# Computed mean nearest-neighbour distance and Poisson's ratio: crystals of three elements

The mean nearest-neighbour distance and Poisson's ratio of 6 crystals of three elements in this table come from PBE calculations in VASP 6.6.1.

```
crystal            mean nearest-neighbour distance (Å)  Poisson's ratio
Zn4Se3S (Pm-3m)                                 2.6541             0.30
NaAgS (I4/mmm)                                  2.4993             0.39
TaPO (P2_1/c)                                   2.1812             0.39
ZnCuO2 (P-4m2)                                  1.9890             0.40
LuSbO4 (P2_12_12)                               2.0297             0.32
Al2CoCu (Heusler)                               2.5280             0.31
```

The mean nearest-neighbour distance and the Poisson's ratio tend to move in opposite directions: a larger mean nearest-neighbour distance mostly comes with a lower Poisson's ratio. Compare NaAgS and LuSbO4: the mean nearest-neighbour distance is larger for NaAgS (2.4993 Å, against 2.0297 Å), but the Poisson's ratio is higher (0.39, against 0.32). The mean nearest-neighbour distance is largest for Zn4Se3S, at 2.6541 Å, and smallest for ZnCuO2, at 1.9890 Å.